Density of states near the Fermi level, change in volume per atom and substitution energy computed for point defects in crystals that contain nitrogen

Listed below are density of states near the Fermi level, change in volume per atom and substitution energy for 8 point defects in crystals that contain nitrogen. None of the values is measured, since all come from r2SCAN calculations in the unnamed plane-wave code.

```
crystal	crystal structure	defect	DOS within 0.4 eV of the Fermi level (states/eV per atom)	change in volume (%)	substitution energy (eV)
HfN	rock salt	Sb-doped, cell of 54 atoms	0.283	1.09	7.7
Ti4C3N	R-3m	S-doped, cell of 32 atoms	0.219	3.49	2.2
Ti5C2N3	C2/m	P-doped, cell of 30 atoms	0.342	3.54	2.1
HfTaNb4N6	Amm2	C-doped, cell of 24 atoms	0.294	0.39	1.2
ZrTiInN	P-6m2	Cd-doped, cell of 32 atoms	0.447	-0.02	0.3
NbMoN2	P3m1	Zr-doped, cell of 32 atoms	0.293	0.88	-0.8
WN	WC type	Ni-doped, cell of 36 atoms	0.427	-0.46	-1.4
WMoN2	P-3m1	Nb-doped, cell of 36 atoms	0.434	0.42	-1.8
```

Crystals with a higher density of states near the Fermi level tend to have a lower substitution energy. P-doped Ti5C2N3 runs against this tendency when compared with Zr-doped NbMoN2. Its density of states near the Fermi level is higher, with 0.342 states/eV per atom as opposed to 0.293 states/eV per atom. Its substitution energy, however, is higher, with 2.1 eV as opposed to -0.8 eV.